Worked example: mean nearest-neighbour distance and surface energy of films that contain strontium

Here are 10 films that contain strontium together with their mean nearest-neighbour distance and surface energy. These values are calculated, not measured: the method is PBEsol, and the program is VASP 6.6.1.

| crystal | crystal structure | film | mean nearest-neighbour distance (Å) | surface energy (J/m²) |
|---|---|---|---|---|
| SrF2(111) | fluorite | 6.6 Å | 2.4661 | 0.38 |
| CsSrBr3(100) | Pnma | 8.4 Å | 3.0388 | 0.21 |
| SrPdPtAs2(110) | P4/nmm | 8.9 Å | 2.6101 | 0.84 |
| BaSrO4(100) | Pmn2_1 | 10.1 Å | 1.8468 | 0.45 |
| KSr2AsI2(11-20) | P-6m2 | 6.7 Å | 3.1677 | 0.44 |
| BaSrTiSnO6(100) | I-4 | 11.3 Å | 2.0596 | 1.13 |
| SrLi4N2(110) | I4_1/amd | 5.4 Å | 1.9741 | 1.18 |
| SrGeTeO6(11-20) | P312 | 7.6 Å | 1.9157 | 1.22 |
| SrCl2(010) | Pnnm | 16.6 Å | 2.8420 | 0.26 |
| SrS(110) | rock salt | 4.2 Å | 2.7863 | 0.75 |

Reading down the mean nearest-neighbour distance column, KSr2AsI2(11-20) has the largest value at 3.1677 Å, and BaSrO4(100) has the smallest at 1.8468 Å. Now compare surface energy with mean nearest-neighbour distance. On the whole, the crystals with a higher surface energy are the ones whose mean nearest-neighbour distance is smaller. Compare BaSrTiSnO6(100) and BaSrO4(100). BaSrTiSnO6(100) has the higher surface energy, 1.13 J/m² against 0.45 J/m². But its mean nearest-neighbour distance, 2.0596 Å, is larger than the 1.8468 Å of BaSrO4(100).